### Table of mean nearest-neighbour distance, in-plane Young's modulus and ionisation energy for single layers

This table gives calculated mean nearest-neighbour distance, in-plane Young's modulus and ionisation energy for 6 single layers. The calculations used HSE06 and were run in VASP.

```
crystal	mean nearest-neighbour distance (Å)	in-plane Young's modulus (N/m)	ionisation energy (eV)
PbClF	2.705	52	8.051
PbBrF	2.757	48	7.868
PbIF	2.834	46	7.212
GaCl3	2.373	31	8.943
GaInCl6	2.398	24	9.024
InCl3	2.534	19	9.187
```

As a rule, though with some exceptions, the ionisation energy is lower for crystals whose mean nearest-neighbour distance is larger. Compared with GaCl3, InCl3 has a larger mean nearest-neighbour distance (2.534 Å versus 2.373 Å) but a higher ionisation energy (9.187 eV versus 8.943 eV), contrary to the general pattern.